**Table of volume per atom and band gap for crystals that contain caesium**

Here are 10 crystals that contain caesium. For each one we give the volume per atom and band gap, calculated with PBEsol in CP2K 2026.2. These results say nothing about whether each crystal can be made. Some of them exist only on paper.

| crystal | structure | volume per atom (Å³) | band gap (eV) |
|---|---|---|---|
| Cs5Sr2Bi3 | I4/mmm | 51.05 | 0.0 |
| CsCSN | Pnma | 26.36 | 4.2 |
| Cs4Si3Se3 | Fmm2 | 37.42 | 0.0 |
| CsSnI3 | cubic perovskite | 48.58 | 0.2 |
| Cs2NaYCl6 | Fm-3m | 30.36 | 5.1 |
| Cs2SiF6 | Fm-3m | 19.77 | 7.1 |
| CsAuTe | Pmma | 39.17 | 0.8 |
| Cs2BiSbTe4 | C2/m | 40.26 | 0.7 |
| Cs2InAgBr6 | Fm-3m | 33.18 | 0.0 |
| CsK | CsCl type | 93.52 | 0.0 |

Compare the band gap with the volume per atom. On the whole, a larger band gap comes with a smaller volume per atom. Compare Cs2BiSbTe4 with Cs2InAgBr6. The band gap is 0.7 eV for Cs2BiSbTe4 and 0.0 eV for Cs2InAgBr6. By the tendency, you would expect the opposite of what we find: the volume per atom of Cs2BiSbTe4 is larger, 40.26 Å³ against 33.18 Å³.